For 9 crystals that contain nitrogen, the elastic constant C44, elastic constant C11 and shear modulus were calculated with r2SCAN, using the unnamed code, and are given in the following table. The mean atomic mass is determined by the formula alone and requires no calculation.

| crystal | C44 (GPa) | mean atomic mass (u) | C11 (GPa) | shear modulus (GPa) |
|---|---|---|---|---|
| ScAlN2 (P4/mmm) | 218 | 25.0 | 503.92 | 184 |
| TiNbCN (P3m1) | 133 | 41.7 | 492.84 | 163 |
| MgZrN2 (P3m1) | 37 | 35.9 | 340.81 | 74 |
| MgSiN2 (P3m1) | 65 | 20.1 | 318.27 | 91 |
| MgZr2IN3 (P4/mmm) | 26 | 53.7 | 297.56 | 56 |
| YIn3N4 (Pm-3m) | 125 | 61.2 | 293.06 | 109 |
| MgGeN2 (P3m1) | 60 | 31.2 | 270.39 | 79 |
| MgSnN2 (P3m1) | 54 | 42.8 | 230.15 | 63 |
| AlIn3P3N (P3m1) | 32 | 59.8 | 133.52 | 38 |

Of all crystals listed, ScAlN2 has the highest elastic constant C44 (218 GPa) and MgZr2IN3 the lowest (26 GPa). Crystals with a higher elastic constant C44 tend to have a higher shear modulus as well. An exception is MgSnN2 compared with MgZrN2. Although MgSnN2 has the higher elastic constant C44, 54 GPa against 37 GPa, its shear modulus of 63 GPa is lower than the 74 GPa of MgZrN2. For MgSiN2 65 GPa, MgGeN2 60 GPa, MgSnN2 54 GPa, in which one element moves down its group, each step brings a decrease in elastic constant C44. The 5 crystals that contain magnesium have a mean elastic constant C44 of 48 GPa. For the remaining crystals the mean is 127 GPa. The calculations do not show which of these crystals can actually be prepared. Some have been described only theoretically.